On the density of states near the Fermi level, volume per atom, density and formation energy of crystals that contain indium

The following table lists 8 crystals that contain indium together with their density of states near the Fermi level, volume per atom, density and formation energy, values that were obtained from PBEsol calculations carried out in VASP.

\begin{tabular}{lrrrr}
\hline
crystal & DOS within 0.2 eV of the Fermi level (states/eV per atom) & volume per atom (Å³) & density (g/cm³) & formation energy (eV/atom) \\
\hline
Ga2InBi3 (P3m1) & 0.122 & 33.77 & 7.223 & 0.0670 \\
LaGaIn (P-6m2) & 0.556 & 25.71 & 6.963 & -0.5866 \\
BaIn2AgPd (I4mm) & 0.591 & 24.90 & 7.753 & -0.4246 \\
AlInAu2Sb4 (P222) & 0.504 & 23.37 & 9.082 & 0.0429 \\
In4CuAg (I422) & 0.386 & 20.48 & 8.525 & -0.0183 \\
In2Ni (I4/mcm) & 0.444 & 18.09 & 8.822 & -0.1585 \\
Ti4AlInN2 (P-6m2) & 0.484 & 13.46 & 5.573 & -1.2624 \\
Ti3InO6 (R3) & 0.548 & 10.98 & 5.359 & -2.5897 \\
\hline
\end{tabular}

There is a general tendency for the density to increase along with the formation energy: a higher formation energy usually goes together with a higher density. Ga2InBi3 runs against this tendency: its formation energy of 0.0670 eV/atom is higher than that of In2Ni (-0.1585 eV/atom), yet its density, 7.223 g/cm³, is lower than the 8.822 g/cm³ found for In2Ni. Within this set, AlInAu2Sb4 has the highest density, at 9.082 g/cm³, whereas Ti3InO6 has the lowest density, at 5.359 g/cm³.

Whether all of these crystals can be prepared is not something these calculations reveal, and several of them exist so far only on paper.